Calculations with optB88-vdW in CP2K 2026.2 supplied the volume per atom and density shown here for 8 crystals that contain lanthanum. Only the formula is needed for the mean atomic mass, so it is not a result of the calculations.

```
crystal	structure	volume per atom (Å³)	density (g/cm³)	mean atomic mass (u)
CsLaS2	R-3m	32.564	4.282	84
LaB6	Pm-3m	10.288	4.698	29
La2I3Cl3	Amm2	32.592	4.871	96
CsLaTe2	R-3m	43.626	5.015	132
LaTlS2	R-3m	29.554	5.723	102
LaTlSe2	R-3m	32.688	6.365	125
LaTlTe2	R-3m	38.658	6.427	150
La2CF	R-3m	19.919	6.436	77
```

Among all entries, CsLaTe2 shows the largest volume per atom (43.626 Å³) and LaB6 the smallest (10.288 Å³). As a rule, though not always, the entries with a larger volume per atom also show a higher mean atomic mass. Consider CsLaS2 and LaTlS2. Although the volume per atom of CsLaS2 is larger (32.564 Å³ against 29.554 Å³), its mean atomic mass is lower: 84 u against 102 u. Along the series LaTlS2 29.554 Å³, LaTlSe2 32.688 Å³, LaTlTe2 38.658 Å³, only one element changes, moving down its group, and the volume per atom rises at each step.